The formation energy, volume per atom and band gap shown here for 6 crystals that contain oxygen are calculated values. VASP was used, with r2SCAN as the method. The mean atomic mass is derived from the formula of each crystal rather than calculated.

```
crystal     structure  mean atomic mass (u)  formation energy (eV/atom)  volume per atom (Å³)  band gap (eV)
BaSrZrTiO6         Pm                    46                      -3.537                13.632           2.81
ZrHfTiSiO8        I-4                    39                      -3.511                10.228           3.53
Li2ZrO3          C2/c                    26                      -3.024                10.074           4.44
Sr3Mn2O5         Immm                    45                      -2.620                14.275           0.00
La2SnPbO6      P4/mmm                    70                      -2.071                15.350           0.00
Na2MoO3          C2/m                    32                      -2.003                11.064           0.00
```

The largest volume per atom in the table is found for La2SnPbO6 (15.350 Å³), the smallest for Li2ZrO3 (10.074 Å³). In general, the mean atomic mass is higher where the volume per atom is larger.

Sr3Mn2O5 and BaSrZrTiO6 go against this. Although the volume per atom of Sr3Mn2O5 (14.275 Å³) is larger than that of BaSrZrTiO6 (13.632 Å³), a lower mean atomic mass is obtained for Sr3Mn2O5: 45 u against 46 u. Averaged over the 3 crystals that contain zirconium, the volume per atom is 11.311 Å³. For the remaining crystals, the average is 13.563 Å³.